Table of density and band gap for crystals of space group Pnma

The table below lists the density and band gap of 7 crystals of space group Pnma. All values were calculated with PBE in VASP 6.6.1.

```
crystal  density (g/cm³)  band gap (eV)
ZrNbP              6.787           0.00
PtWSi             15.302           0.00
FeS                6.096           0.00
CaOsS3             5.803           0.00
Sr2Si              3.357           0.35
ScGaO3             5.185           4.03
LaF3               5.555           6.31
```

Crystals with a larger band gap mostly have a lower density, though this is a tendency and not a strict rule. Compare LaF3 with Sr2Si. Although LaF3 has the larger band gap (6.31 eV versus 0.35 eV), its density of 5.555 g/cm³ is higher than the 3.357 g/cm³ of Sr2Si. The density is highest for PtWSi (15.302 g/cm³) and lowest for Sr2Si (3.357 g/cm³).